Results for silver-doped crystals: maximum atomic spin moment and maximum gap near the Fermi level

The table lists the maximum atomic spin moment and maximum gap near the Fermi level of 18 silver-doped crystals, calculated with HSE06 in VASP. A relaxation with r2SCAN precedes these calculations and supplies the crystal structures.

```json
[
  {"crystal": "PtS", "crystal structure": "P4_2/mmc", "defect": "Ag-doped, cell of 32 atoms", "max. spin moment of an atom (μB)": 0.240, "max. gap near the Fermi level (eV)": 0.3},
  {"crystal": "CdSnO3", "crystal structure": "R32", "defect": "Ag-doped, cell of 30 atoms", "max. spin moment of an atom (μB)": 0.396, "max. gap near the Fermi level (eV)": 0.7},
  {"crystal": "Al2CdSO3", "crystal structure": "R-3m", "defect": "Ag-doped, cell of 28 atoms", "max. spin moment of an atom (μB)": 0.281, "max. gap near the Fermi level (eV)": 1.7},
  {"crystal": "MgZn2O3", "crystal structure": "P3m1", "defect": "Ag-doped, cell of 48 atoms", "max. spin moment of an atom (μB)": 0.274, "max. gap near the Fermi level (eV)": 1.8},
  {"crystal": "MnGa2Se4", "crystal structure": "I-4", "defect": "Ag-doped, cell of 35 atoms", "max. spin moment of an atom (μB)": 4.462, "max. gap near the Fermi level (eV)": 1.9},
  {"crystal": "GeO2", "crystal structure": "P4_12_12", "defect": "Ag-doped, cell of 24 atoms", "max. spin moment of an atom (μB)": 0.301, "max. gap near the Fermi level (eV)": 2.1},
  {"crystal": "Mg2GeO4", "crystal structure": "spinel", "defect": "Ag-doped, cell of 56 atoms", "max. spin moment of an atom (μB)": 0.484, "max. gap near the Fermi level (eV)": 2.4},
  {"crystal": "RbCdF3", "crystal structure": "cubic perovskite", "defect": "Ag-doped, cell of 35 atoms", "max. spin moment of an atom (μB)": 0.671, "max. gap near the Fermi level (eV)": 2.6},
  {"crystal": "BeSe", "crystal structure": "zinc blende", "defect": "Ag-doped, cell of 54 atoms", "max. spin moment of an atom (μB)": 0.146, "max. gap near the Fermi level (eV)": 2.7},
  {"crystal": "Mg3MoN4", "crystal structure": "Pmn2_1", "defect": "Ag-doped, cell of 32 atoms", "max. spin moment of an atom (μB)": 0.253, "max. gap near the Fermi level (eV)": 2.7},
  {"crystal": "ZnS", "crystal structure": "wurtzite", "defect": "Ag-doped, cell of 36 atoms", "max. spin moment of an atom (μB)": 0.145, "max. gap near the Fermi level (eV)": 2.7},
  {"crystal": "LaAlO3", "crystal structure": "R-3c", "defect": "Ag-doped, cell of 40 atoms", "max. spin moment of an atom (μB)": 0.817, "max. gap near the Fermi level (eV)": 3.1},
  {"crystal": "ZnSiO3", "crystal structure": "R-3", "defect": "Ag-doped, cell of 40 atoms", "max. spin moment of an atom (μB)": 0.545, "max. gap near the Fermi level (eV)": 3.3},
  {"crystal": "MgO", "crystal structure": "rock salt", "defect": "Ag-doped, cell of 32 atoms", "max. spin moment of an atom (μB)": 0.460, "max. gap near the Fermi level (eV)": 3.6},
  {"crystal": "Si3N4", "crystal structure": "P6_3/m", "defect": "Ag-doped, cell of 42 atoms", "max. spin moment of an atom (μB)": 0.683, "max. gap near the Fermi level (eV)": 3.9},
  {"crystal": "CaHf2PbO6", "crystal structure": "Imm2", "defect": "Ag-doped, cell of 40 atoms", "max. spin moment of an atom (μB)": 0.128, "max. gap near the Fermi level (eV)": 4.0},
  {"crystal": "ZnAl2O4", "crystal structure": "spinel", "defect": "Ag-doped, cell of 56 atoms", "max. spin moment of an atom (μB)": 0.501, "max. gap near the Fermi level (eV)": 4.0},
  {"crystal": "SrF2", "crystal structure": "fluorite", "defect": "Ag-doped, cell of 24 atoms", "max. spin moment of an atom (μB)": 0.680, "max. gap near the Fermi level (eV)": 4.8}
]
```

Sorting by maximum atomic spin moment leaves the maximum gap near the Fermi level without a recognizable pattern. Averaged over the 3 crystals that contain sulfur, the maximum gap near the Fermi level is 1.6 eV, compared with 2.9 eV for the rest.